A table of band gap and effective electron mass for crystals that contain antimony

Using LDA in SIESTA, we calculated the band gap and effective electron mass of 7 crystals that contain antimony, and the results are listed below. The structures used here had been relaxed beforehand with a different method, PBE+D3(BJ). Mean atomic mass needs no calculation of the crystal. It is fixed by the formula.

```
crystal            band gap (eV)  mean atomic mass (u)  electron mass (mₑ)
SbSeI (Pnma)                1.21                   109                0.24
Sb2SeSI2 (Pmc2_1)           1.20                   101                0.30
ScSbTeSe2 (R3m)             0.56                    90                0.58
TaSbCl8 (P2/m)              0.60                    59                0.61
Al2SbPO8 (P222)             2.66                    28                0.69
TaSbBr8 (P2/m)              0.30                    94                0.48
Sb4SeS3I4 (Pm)              1.29                    97                0.38
```

No clear pattern connects band gap with effective electron mass across the table. At the top end of the band gap range sits Al2SbPO8 with 2.66 eV, and at the bottom end sits TaSbBr8 with 0.30 eV.